### Calculated longitudinal speed of sound, Young's modulus and density of crystals that contain platinum

Calculations with PET-OMAD-S in UPET 0.3.1 gave the longitudinal speed of sound, Young's modulus and density of 16 crystals that contain platinum, which are collected in this table.

```json
[
  {"crystal": "Rb2PtCl4", "structure": "P4/mmm", "longitudinal speed of sound (km/s)": 2.41, "Young's modulus (GPa)": 18.6, "density (g/cm³)": 3.807},
  {"crystal": "Na2PtS2", "structure": "Immm", "longitudinal speed of sound (km/s)": 3.30, "Young's modulus (GPa)": 30.4, "density (g/cm³)": 5.148},
  {"crystal": "CsKPtC2", "structure": "P2/c", "longitudinal speed of sound (km/s)": 3.54, "Young's modulus (GPa)": 46.4, "density (g/cm³)": 5.061},
  {"crystal": "Lu3InPt3Sn2", "structure": "Amm2", "longitudinal speed of sound (km/s)": 3.61, "Young's modulus (GPa)": 116.9, "density (g/cm³)": 13.252},
  {"crystal": "Al2InPt", "structure": "P-3m1", "longitudinal speed of sound (km/s)": 3.92, "Young's modulus (GPa)": 74.4, "density (g/cm³)": 7.499},
  {"crystal": "YPtAs", "structure": "half-Heusler", "longitudinal speed of sound (km/s)": 4.16, "Young's modulus (GPa)": 99.8, "density (g/cm³)": 9.345},
  {"crystal": "YPtSb", "structure": "half-Heusler", "longitudinal speed of sound (km/s)": 4.25, "Young's modulus (GPa)": 134.7, "density (g/cm³)": 9.666},
  {"crystal": "Pt8Si3Ge", "structure": "P4/mmm", "longitudinal speed of sound (km/s)": 4.29, "Young's modulus (GPa)": 147.4, "density (g/cm³)": 15.283},
  {"crystal": "Pt2SiGe", "structure": "P2_1/c", "longitudinal speed of sound (km/s)": 4.37, "Young's modulus (GPa)": 157.5, "density (g/cm³)": 13.134},
  {"crystal": "Ta5Pt2W", "structure": "P-4m2", "longitudinal speed of sound (km/s)": 4.43, "Young's modulus (GPa)": 249.2, "density (g/cm³)": 18.454},
  {"crystal": "TaPtSi", "structure": "Pnma", "longitudinal speed of sound (km/s)": 4.52, "Young's modulus (GPa)": 187.9, "density (g/cm³)": 15.001},
  {"crystal": "Ta3Nb3GaPt", "structure": "R3", "longitudinal speed of sound (km/s)": 4.60, "Young's modulus (GPa)": 196.2, "density (g/cm³)": 13.375},
  {"crystal": "PtIr", "structure": "P4/mmm", "longitudinal speed of sound (km/s)": 4.70, "Young's modulus (GPa)": 370.8, "density (g/cm³)": 22.128},
  {"crystal": "HfPtSi", "structure": "Pnma", "longitudinal speed of sound (km/s)": 4.70, "Young's modulus (GPa)": 239.7, "density (g/cm³)": 14.086},
  {"crystal": "PtRuW2", "structure": "Pmm2", "longitudinal speed of sound (km/s)": 5.10, "Young's modulus (GPa)": 354.8, "density (g/cm³)": 18.660},
  {"crystal": "ZrPtSi", "structure": "Pnma", "longitudinal speed of sound (km/s)": 5.28, "Young's modulus (GPa)": 238.2, "density (g/cm³)": 10.844}
]
```

- The density tended to follow the Young's modulus. Crystals whose Young's modulus was higher generally showed a higher density.
- One counterexample was ZrPtSi, whose Young's modulus of 238.2 GPa was higher than that of Pt8Si3Ge, at 147.4 GPa. Its density, 10.844 g/cm³, was nevertheless lower than the 15.283 g/cm³ found for Pt8Si3Ge.
- The calculated density was highest for PtIr (22.128 g/cm³) and lowest for Rb2PtCl4 (3.807 g/cm³).